### Point defects in crystals that contain aluminium: computed maximum shift of a host atom, outward shift of the neighbours and defect formation energy

We calculate the maximum shift of a host atom, outward shift of the neighbours and defect formation energy of 8 point defects in crystals that contain aluminium with MACE-MPA-0, using MACE 0.3.16, and collect the results in the table below.

| crystal | crystal structure | defect | max. shift of a host atom (Å) | mean outward shift of neighbours (Å) | defect formation energy (eV) |
|---|---|---|---|---|---|
| MgZnAl4O8 | Cm | O vacancy (site 1 of 8), cell of 27 atoms | 0.236 | -0.026 | 7.2 |
| Ga3AlAs4 | P3m1 | As vacancy (site 1 of 4), cell of 31 atoms | 0.706 | -0.328 | 3.3 |
| InAlSb2 | P-4m2 | In-on-Sb antisite, cell of 32 atoms | 0.122 | -0.025 | 1.1 |
| AlInAsP | Pm | P vacancy (site 1 of 3), cell of 23 atoms | 0.838 | -0.176 | 2.8 |
| Ti2AlCu | P4/mmm | Cu vacancy, cell of 31 atoms | 0.058 | -0.002 | 2.0 |
| AlGa5P6 | Pm | Ga vacancy (site 5 of 5), cell of 23 atoms | 0.170 | -0.157 | 2.8 |
| YSc2AlN4 | R3m | N vacancy (next to 3 Sc and 3 Y), cell of 31 atoms | 0.095 | 0.072 | 3.4 |
| Al3Ni2 | P-3m1 | Ni vacancy, cell of 29 atoms | 0.077 | -0.003 | 1.9 |

In most cases a larger maximum shift of a host atom comes with a smaller outward shift of the neighbours. A case that does not fit is the comparison of the O vacancy in MgZnAl4O8 (maximum shift of a host atom 0.236 Å, outward shift of the neighbours -0.026 Å) with the Ga vacancy in AlGa5P6 (maximum shift of a host atom 0.170 Å, outward shift of the neighbours -0.157 Å), where the larger maximum shift of a host atom is accompanied by a larger outward shift of the neighbours. The P vacancy in AlInAsP gives the largest maximum shift of a host atom, 0.838 Å. At the other end, the Cu vacancy in Ti2AlCu gives 0.058 Å. All defects carry no charge. Their energies assume that atoms are exchanged with the pure elements.